# Results for films that contain magnesium: ionisation energy, electron affinity and minimum direct gap

The ionisation energy, electron affinity and minimum direct gap of 11 films that contain magnesium were computed with HISS. The unnamed code was used for all runs, and the table shows the results. Before these calculations, the structures had been relaxed with HSE06.

| crystal | crystal structure | film | ionisation energy (eV) | electron affinity (eV) | minimum direct gap (eV) |
|---|---|---|---|---|---|
| MgNiO3(0001) | R-3 | 9.0 Å | 9.8 | 5.9 | 4.0 |
| Mg2V2O7(110) | C2/m | 10.1 Å | 9.4 | 4.0 | 5.4 |
| MgTiO3(11-20) | R3c | 5.1 Å | 8.4 | 2.5 | 5.8 |
| Mg2CdSeS2(100) | Cmc2_1 | 12.3 Å | 7.2 | 3.2 | 4.0 |
| La2MgHfO6(11-20) | R-3 | 8.6 Å | 7.2 | 1.5 | 5.7 |
| Mg2ZnCdSe4(100) | I-42m | 11.8 Å | 7.0 | 5.1 | 1.9 |
| Mg2CdHgTe4(11-20) | P3m1 | 4.6 Å | 6.3 | 3.0 | 3.3 |
| MgHgTe2(110) | I-42d | 9.1 Å | 6.1 | 3.6 | 2.5 |
| MgZn2P2(11-20) | P-3m1 | 3.9 Å | 5.6 | 3.2 | 2.5 |
| SrMg2As2(10-11) | P-3m1 | 13.5 Å | 4.3 | 2.0 | 2.5 |
| Sr2MgSb2(100) | Cmc2_1 | 9.5 Å | 4.1 | 2.9 | 1.2 |

MgNiO3(0001) has the highest ionisation energy in the table, 9.8 eV. Sr2MgSb2(100) has the lowest, 4.1 eV. Crystals with a higher ionisation energy mostly have a larger minimum direct gap as well. MgNiO3(0001) and La2MgHfO6(11-20) go against this. MgNiO3(0001) has a higher ionisation energy (9.8 eV against 7.2 eV), yet its minimum direct gap is smaller (4.0 eV against 5.7 eV). Likewise, Mg2ZnCdSe4(100) and MgHgTe2(110) run against the tendency. For Mg2ZnCdSe4(100), the ionisation energy is 7.0 eV and the minimum direct gap is 1.9 eV. For MgHgTe2(110), the values are 6.1 eV and 2.5 eV. So Mg2ZnCdSe4(100) has the higher ionisation energy but the smaller minimum direct gap. The mean ionisation energy is 8.7 eV for the 4 crystals that contain oxygen, and 5.8 eV for the others.